# Table of electron affinity, ionisation energy and band gap for films that contain mercury

The following table holds calculated values of the electron affinity, ionisation energy and band gap for 8 films that contain mercury. The calculations were done with PBEsol in VASP 6.6.1.

| crystal | crystal structure | film | electron affinity (eV) | ionisation energy (eV) | band gap (eV) |
|---|---|---|---|---|---|
| Mg2HgSi3N6(110) | – | 10 Å, Hg at the surface | 3.55 | 5.67 | 2.11 |
| Be2CdHgS4(11-20) | P3m1 | 9.3 Å | 4.03 | 5.63 | 1.60 |
| HgPbTeS(11-20) | R3m | 7.2 Å | 3.92 | 5.04 | 1.12 |
| HgCdTe2(11-20) | – | 9 Å, Te at the surface | 4.14 | 5.08 | 0.94 |
| ZnHg4Se5(11-20) | R3m | 6.4 Å | 4.51 | 5.37 | 0.85 |
| Hg2TeS(11-20) | R3m | 6.6 Å | 4.45 | 5.22 | 0.76 |
| CdHgTeSe(11-20) | – | 9 Å, Se at the surface | 4.62 | 5.34 | 0.72 |
| HgSe(10-10) | wurtzite | 11.3 Å | 4.99 | 5.27 | 0.27 |

The electron affinity and the band gap broadly run in opposite directions: the crystals with a larger electron affinity mostly have a smaller band gap. This does not hold for Be2CdHgS4(11-20) and HgPbTeS(11-20). The electron affinity of Be2CdHgS4(11-20) is larger (4.03 eV against 3.92 eV), but its band gap is larger, at 1.60 eV against 1.12 eV.